### Indium vacancies: gap between filled and empty levels and maximum atomic spin moment

The table below lists the gap between filled and empty levels and maximum atomic spin moment of 8 indium vacancies, which we calculate with PBE in SIESTA 5.4.2. All structures come from a prior relaxation with PBEsol.

| crystal | crystal structure | defect | gap between filled and empty levels (eV) | max. spin moment of an atom (μB) |
|---|---|---|---|---|
| AlGaInN3 | Imm2 | In vacancy, cell of 29 atoms | 0.234 | 0.65 |
| GaInN2 | P3m1 | In vacancy, cell of 35 atoms | 0.082 | 0.73 |
| ScGaIn2O6 | R3 | In vacancy (site 1 of 2), cell of 39 atoms | 0.067 | 0.53 |
| AlGa2InO6 | R3 | In vacancy, cell of 39 atoms | 0.043 | 0.51 |
| Sc2GaInO6 | R3 | In vacancy, cell of 39 atoms | 0.000 | 0.51 |
| AlGaInP3 | Imm2 | In vacancy, cell of 29 atoms | 0.000 | 0.21 |
| AlInCu2O4 | P-3m1 | In vacancy, cell of 31 atoms | 0.000 | 0.27 |
| AlInCdO4 | R3m | In vacancy, cell of 27 atoms | 0.000 | 0.41 |

As a rule, where the maximum atomic spin moment is larger, the gap between filled and empty levels is larger too. The tendency does not hold for the In vacancy in GaInN2 and the In vacancy in AlGaInN3. With 0.73 μB against 0.65 μB, the In vacancy in GaInN2 has the larger maximum atomic spin moment, yet its gap between filled and empty levels (0.082 eV) is smaller than that of the In vacancy in AlGaInN3 (0.234 eV). On average, the gap between filled and empty levels comes to 0.022 eV for the 5 crystals that contain oxygen and to 0.105 eV for the rest.